**Calculated surface energy and band gap of films with (11-20) faces**

For 16 films with (11-20) faces, the surface energy and band gap were calculated with LDA, using Quantum ESPRESSO 7.5, and are collected in the table.

\begin{tabular}{lrrrr}
\hline
crystal & crystal structure & film & surface energy (J/m²) & band gap (eV) \\
\hline
Al3NiPd(11-20) & P3m1 & 4.1 Å & 1.76 & 0.000 \\
CdHgAsI(11-20) & R3m & 4.4 Å & 0.18 & 2.264 \\
ScGaN2(11-20) & R-3m & 4.6 Å & 2.75 & 0.190 \\
Cd2TeSe(11-20) & P3m1 & 6.6 Å & 0.35 & 1.635 \\
HfMoCN(11-20) & P3m1 & 5.9 Å & 3.10 & 0.000 \\
Al2Ga2InAs5(11-20) & R3m & 8.1 Å & 0.75 & 0.970 \\
NaYF4(11-20) & R-3m & 3.8 Å & 0.55 & 6.509 \\
Si2GeC(11-20) & P3m1 & 5.1 Å & 0.84 & 0.000 \\
ZrHfNi2Sn2(11-20) & R3m & 8.5 Å & 2.25 & 0.000 \\
TiWCN(11-20) & P3m1 & 5.7 Å & 3.58 & 0.000 \\
Al5SbAs3P(11-20) & R3m & 8.1 Å & 0.81 & 0.876 \\
MgHgSe2(11-20) & P3m1 & 4.3 Å & 0.36 & 2.066 \\
K2ICl(11-20) & R-3m & 11.4 Å & 0.28 & 3.608 \\
Zr2HfS6(11-20) & P-3m1 & 9.3 Å & 0.32 & 0.416 \\
SiGe2C(11-20) & R3m & 3.5 Å & 0.86 & 0.654 \\
MgGaInO4(11-20) & R3m & 5.0 Å & 1.45 & 1.701 \\
\hline
\end{tabular}

Of the listed crystals, TiWCN(11-20) has the highest surface energy, at 3.58 J/m², and CdHgAsI(11-20) the lowest, at 0.18 J/m². Crystals with a larger band gap mostly have a lower surface energy. One exception is given by MgGaInO4(11-20) and Zr2HfS6(11-20), with values of band gap of 1.701 eV and 0.416 eV and values of surface energy of 1.45 J/m² and 0.32 J/m². Here the crystal with the larger band gap, MgGaInO4(11-20), has the higher surface energy. Averaged over the 3 crystals that contain nitrogen, the surface energy is 3.14 J/m². The remaining crystals average 0.83 J/m².